# Computed mean nearest-neighbour distance, refractive index, minimum direct gap and maximum zone-centre phonon frequency without LO shift for crystals that contain magnesium

Listed here are 17 crystals that contain magnesium together with their mean nearest-neighbour distance, refractive index, minimum direct gap and maximum zone-centre phonon frequency without LO shift. All values were obtained from r2SCAN+D3(BJ) calculations carried out in the unnamed code.

| crystal | structure | mean nearest-neighbour distance (Å) | long-wavelength refractive index | minimum direct gap (eV) | max. phonon at Γ, no LO shift (cm⁻¹) |
|---|---|---|---|---|---|
| MgF2 | rutile | 1.97 | 1.398 | 8.14 | 525.3 |
| MgAl2O4 | spinel | 1.92 | 1.702 | 6.30 | 777.8 |
| MgP2O6 | C2/m | 1.58 | 1.649 | 6.23 | 1279.0 |
| MgHfO3 | R-3 | 2.03 | 1.927 | 5.64 | 681.6 |
| La2MgGeO6 | R-3 | 2.01 | 2.094 | 5.00 | 737.6 |
| La2MgSiO6 | R-3 | 1.96 | 2.091 | 4.61 | 784.5 |
| MgS | P6_3mc | 2.44 | 1.941 | 4.22 | 426.0 |
| Mg2SiGeN4 | I-4 | 1.84 | 2.099 | 4.20 | 836.5 |
| MgTiO3 | R3c | 1.89 | 2.170 | 4.07 | 803.5 |
| La2MgTiO6 | R-3 | 2.05 | 2.204 | 3.79 | 740.1 |
| MgAs2O6 | C2/m | 1.72 | 1.794 | 3.59 | 969.2 |
| MgSe | rock salt | 2.72 | 2.400 | 3.59 | 194.8 |
| Mg4CdSe4S | Imm2 | 2.54 | 2.116 | 2.78 | 355.4 |
| MgSb2O6 | C2/m | 1.93 | 1.928 | 2.16 | 822.1 |
| MgGeP2 | I-42d | 2.37 | 2.888 | 1.69 | 396.9 |
| Mg3P2 | Pn-3m | 2.58 | 2.628 | 1.52 | 398.3 |
| Mg3As2 | Pn-3m | 2.65 | 2.800 | 1.40 | 373.9 |

As a rule, though with some exceptions, the minimum direct gap is smaller for crystals whose refractive index is higher. Compared with MgAs2O6, La2MgGeO6 has a higher refractive index (2.094 versus 1.794) but a larger minimum direct gap (5.00 eV versus 3.59 eV), contrary to the general pattern. Of the crystals listed, MgGeP2 has the highest refractive index, at 2.888, and MgF2 has the lowest, at 1.398. The minimum direct gap of MgHfO3 is 5.64 eV, that of MgSb2O6 is 2.16 eV, even though their refractive index is nearly identical (1.927 and 1.928). For the series MgP2O6 1.649, MgAs2O6 1.794, MgSb2O6 1.928, whose members differ only in one element taken from successive periods of the same group, the refractive index increases at every step.